Listed below are 12 films that contain strontium with their band gap and ionisation energy. All values were calculated with HSE06, using VASP. The structures used here were relaxed in advance at the PBEsol level.

<table>
<tr><th>crystal</th><th>crystal structure</th><th>film</th><th>band gap (eV)</th><th>ionisation energy (eV)</th></tr>
<tr><td>Sr2Cl3F(010)</td><td>–</td><td>13 Å, F at the surface</td><td>6.31</td><td>7.50</td></tr>
<tr><td>SrPbF4(001)</td><td>–</td><td>8 Å, Sr at the surface</td><td>5.90</td><td>7.31</td></tr>
<tr><td>Sr2BrCl3(010)</td><td>–</td><td>13 Å, Br at the surface</td><td>5.76</td><td>8.03</td></tr>
<tr><td>Sr2ICl3(010)</td><td>–</td><td>13 Å, I at the surface</td><td>4.92</td><td>7.35</td></tr>
<tr><td>Sr2Ca2H7Br(010)</td><td>–</td><td>14 Å, Br at the surface</td><td>4.23</td><td>6.47</td></tr>
<tr><td>SrCeO3(11-20)</td><td>P3m1</td><td>5.7 Å</td><td>3.67</td><td>5.09</td></tr>
<tr><td>Ra4Ba6Sr5S15(100)</td><td>–</td><td>11 Å, Ra at the surface</td><td>2.63</td><td>4.12</td></tr>
<tr><td>Ba6Sr5Ca4S15(100)</td><td>–</td><td>11 Å, Ca at the surface</td><td>2.59</td><td>4.85</td></tr>
<tr><td>Sr2PbSe3(001)</td><td>–</td><td>9 Å, Sr at the surface</td><td>1.81</td><td>4.48</td></tr>
<tr><td>SrEuAsI(11-20)</td><td>R3m</td><td>4.5 Å</td><td>1.66</td><td>3.78</td></tr>
<tr><td>SrZnTe2(110)</td><td>–</td><td>9 Å, Zn at the surface</td><td>0.75</td><td>6.15</td></tr>
<tr><td>SrCaAl4Si4(11-20)</td><td>–</td><td>8 Å, Sr at the surface</td><td>0.70</td><td>3.64</td></tr>
</table>

On the whole, the ionisation energy is higher where the band gap is larger. Ra4Ba6Sr5S15(100) and SrZnTe2(110) are an exception. The band gap of Ra4Ba6Sr5S15(100), 2.63 eV, exceeds that of SrZnTe2(110), 0.75 eV, yet the ionisation energy of Ra4Ba6Sr5S15(100) is lower: 4.12 eV against 6.15 eV. Among the crystals, the 3 that contain chlorine average 5.66 eV in band gap. The others average 2.66 eV. The band gap ranges from 0.70 eV for SrCaAl4Si4(11-20) to 6.31 eV for Sr2Cl3F(010).